# Computed maximum gap near the Fermi level and maximum atomic spin moment of point defects in crystals that contain potassium

This data set lists the maximum gap near the Fermi level and maximum atomic spin moment of 7 point defects in crystals that contain potassium, all calculated with LDA in SIESTA. Before these calculations, all structures were relaxed with a different method, PBE.

```
crystal    crystal structure                                                                  defect  max. gap near the Fermi level (eV)  max. spin moment of an atom (μB)
KNb2CuO6                 R32                               O vacancy (3-fold site), cell of 39 atoms                               0.738                              0.00
K3Ta2NbO9              P-3m1                                            Ta vacancy, cell of 29 atoms                               1.285                              0.96
KNbO3                   P4mm                               O vacancy (6-fold site), cell of 29 atoms                               1.541                              0.00
KLiHfN2                P-4m2                                            Hf vacancy, cell of 29 atoms                               1.734                              0.52
RbKSn2O3                R-3m                                            Sn vacancy, cell of 27 atoms                               1.958                              0.00
CsK3Br4                Im-3m                                              Te-doped, cell of 32 atoms                               2.667                              0.76
K2NaCl3                P-3m1  Na vacancy, −1.2% biaxial strain in the (0001) plane, cell of 23 atoms                               4.805                              0.15
```

Knowing the maximum gap near the Fermi level of a crystal in this set does not tell you much about its maximum atomic spin moment.